Calculations with PBEsol in VASP 6.6.1 gave the maximum gap near the Fermi level, change in volume per atom and distance to the site's neighbours shown here. The set covers 9 point defects in crystals that contain platinum.

```
crystal   crystal structure                      defect  max. gap near the Fermi level (eV)  change in volume (%)  mean distance to neighbours (Å)
Cs2PtF6               Fm-3m                     16.7% O                                1.41                  -0.5                           1.8601
Cs2PtC2               P-3m1  Rh-doped, cell of 30 atoms                                0.84                   0.5                           1.9621
PtN2                   Pa-3  Ir-doped, cell of 24 atoms                                1.16                   0.2                           2.0535
PtS                P4_2/mmc   N-doped, cell of 32 atoms                                0.44                  -2.6                           2.1080
Ca6PtO8               Fm-3m   F-doped, cell of 60 atoms                                1.77                   0.1                           2.4364
KPt2S3                 R-3m  Se-doped, cell of 24 atoms                                1.13                   0.8                           2.4584
ZrPtGe         half-Heusler  Co-doped, cell of 24 atoms                                1.13                  -1.7                           2.5411
TiPtSn         half-Heusler  Hf-doped, cell of 24 atoms                                0.80                   1.0                           2.6955
Rb2Pt3S4               Fmmm  Ba-doped, cell of 36 atoms                                1.20                  -1.3                           3.7398
```

The change in volume per atom spans from -2.6 % for N-doped PtS to 1.0 % for Hf-doped TiPtSn. Sorting by maximum gap near the Fermi level does not sort the change in volume per atom in any clear way.